The following table summarises the maximum zone-centre phonon frequency without LO shift, minimum optical phonon frequency, volume per atom and density of 13 crystals that contain silicon, each calculated with PET-MAD-S 1.6 as implemented in UPET.

| crystal | structure | max. phonon at Γ, no LO shift (cm⁻¹) | min. optical phonon at Γ (cm⁻¹) | volume per atom (Å³) | density (g/cm³) |
|---|---|---|---|---|---|
| Si3Ge3N8 | Cc | 986.9 | 133.35 | 11.368 | 4.322 |
| Si4SnPbC4 | P3m1 | 889.4 | 30.23 | 14.829 | 5.446 |
| SiGe | P-3m1 | 484.4 | 94.50 | 21.418 | 3.904 |
| Si7Ge3Sn2 | Cm | 480.4 | 44.05 | 22.902 | 3.939 |
| Si3Pb | P3m1 | 455.9 | 69.10 | 24.854 | 4.868 |
| W3MoSi7Ge | Cm | 436.9 | 106.57 | 13.526 | 9.378 |
| TiV2Si6 | C222 | 421.4 | 168.10 | 12.829 | 4.577 |
| V2W2Si5Ge3 | Pm | 404.9 | 130.06 | 13.561 | 8.448 |
| TaNbSi2 | R-3m | 393.9 | 116.19 | 16.726 | 8.191 |
| HfTa2Si6 | C222 | 382.0 | 111.50 | 14.789 | 8.844 |
| Si3Ge4Sn3 | Cm | 376.3 | 57.46 | 25.466 | 4.766 |
| WSiGe | I4mm | 361.2 | 188.27 | 14.176 | 11.111 |
| Y4Al4SiGe3 | Amm2 | 316.4 | 74.40 | 20.139 | 4.875 |

Looking down the table, one sees that the volume per atom mostly runs opposite to the minimum optical phonon frequency: crystals with a higher minimum optical phonon frequency usually have a smaller volume per atom. The trend does not hold for SiGe and Si4SnPbC4. Although SiGe has the higher minimum optical phonon frequency of the two (94.50 cm⁻¹ against 30.23 cm⁻¹), its volume per atom is larger than that of Si4SnPbC4 (21.418 Å³ against 14.829 Å³). The comparison of TaNbSi2 with W3MoSi7Ge gives a further counterexample. The minimum optical phonon frequency is higher for TaNbSi2 (116.19 cm⁻¹) than for W3MoSi7Ge (106.57 cm⁻¹), while the volume per atom is larger for TaNbSi2 (16.726 Å³) than for W3MoSi7Ge (13.526 Å³). Averaged over the 3 crystals that contain tin, the minimum optical phonon frequency is 43.91 cm⁻¹. For the others, the mean is 119.20 cm⁻¹. The minimum optical phonon frequency is highest for WSiGe (188.27 cm⁻¹) and lowest for Si4SnPbC4 (30.23 cm⁻¹).